Mean nearest-neighbour distance and electronic permittivity for a set of crystals of three elements

Here we look at 8 crystals of three elements. Their mean nearest-neighbour distance and electronic permittivity were calculated in the unnamed code with r2SCAN, and the table below shows the results.

```
crystal	mean nearest-neighbour distance (Å)	electronic relative permittivity
SrCa3O4 (Pm-3m)	2.451	3.528
CaMg3C8 (Immm)	1.586	3.778
MgSnO3 (Cmcm)	2.060	3.800
KSn2Cl5 (I4/mcm)	2.727	3.806
Li2PtH6 (Fm-3m)	1.793	3.847
CaMg5Se6 (Cm)	2.588	4.167
Ba2Cu2O3 (C2/m)	1.991	4.208
MgBe2P2 (P-3m1)	2.300	8.630
```

The mean nearest-neighbour distance ranges from 1.586 Å for CaMg3C8 up to 2.727 Å for KSn2Cl5. A plot of the mean nearest-neighbour distance against the electronic permittivity would show the points scattered without a clear trend. With electronic permittivities of 3.778 and 3.806, CaMg3C8 and KSn2Cl5 are practically alike in this respect, but their mean nearest-neighbour distances of 1.586 Å and 2.727 Å are clearly apart.